# Computed electron affinity and ionisation energy of selected films with (110) faces

For each of 13 films with (110) faces, the table lists the electron affinity and ionisation energy. These are computed values, obtained with RPBE as implemented in GPAW. Structural relaxation was done beforehand, with PBEsol.

```
crystal,crystal structure,film,electron affinity (eV),ionisation energy (eV)
Al2SbAs(110),–,"9 Å, As at the surface",3.93,4.801
ZnTe(110),zinc blende,17.2 Å,3.20,5.005
MgWO4(110),I4_1/amd,9.5 Å,3.11,7.120
Mg2Si(110),antifluorite,8.9 Å,3.14,3.762
PbS(110),rock salt,16.7 Å,3.46,4.369
BPC2(110),P222_1,14.3 Å,4.52,4.944
ZnCd2Te3(110),Cmc2_1,8.8 Å,3.36,5.279
CdSe(110),rock salt,8.0 Å,4.76,4.870
GaP(110),zinc blende,15.4 Å,4.00,5.197
CdO(110),zinc blende,10.8 Å,5.05,5.553
Li2GeO3(110),Cmc2_1,14.3 Å,2.06,5.551
Hf3V2Ni5Si5(110),–,"10 Å, V at the surface",4.42,4.472
V2Pt2SiPb(110),–,"8 Å, Pb at the surface",4.21,4.235
```

- Of the crystals in the table, MgWO4(110) has the highest ionisation energy (7.120 eV) and Mg2Si(110) the lowest (3.762 eV).
- For this set of crystals, the electron affinity and the ionisation energy appear to vary independently of each other.
- If we separate the 3 crystals that contain oxygen from the rest, their mean ionisation energy is 6.075 eV, against 4.693 eV for the rest.